All 8 crystals that contain sodium in the table were calculated in the unnamed plane-wave code with PBEsol, and the elastic constant C44 and elastic constant C12 given are the resulting values.

```
crystal,structure,C44 (GPa),C12 (GPa)
Na2LiCuS2,P-6m2,20.03,46.46
Na3VTe4,P-43m,0.43,2.75
NaMgP,P4/nmm,16.74,6.26
KNa2AgO2,I4mm,1.08,13.37
NaHf2BiO6,R3,71.26,94.99
Na2CuPS4,I-4,19.49,31.43
NaZn2AlTe4,I-42m,13.33,32.07
KNaGa2Te4,I422,11.07,18.29
```

In this set, Na3VTe4 has the lowest elastic constant C44, at 0.43 GPa, and NaHf2BiO6 the highest elastic constant C44, at 71.26 GPa. Crystals with a higher elastic constant C12 mostly show a higher elastic constant C44 as well, with some exceptions. One exception is KNaGa2Te4 against NaMgP: KNaGa2Te4 has the higher elastic constant C12 (18.29 GPa against 6.26 GPa), yet its elastic constant C44 is lower, at 11.07 GPa compared with 16.74 GPa.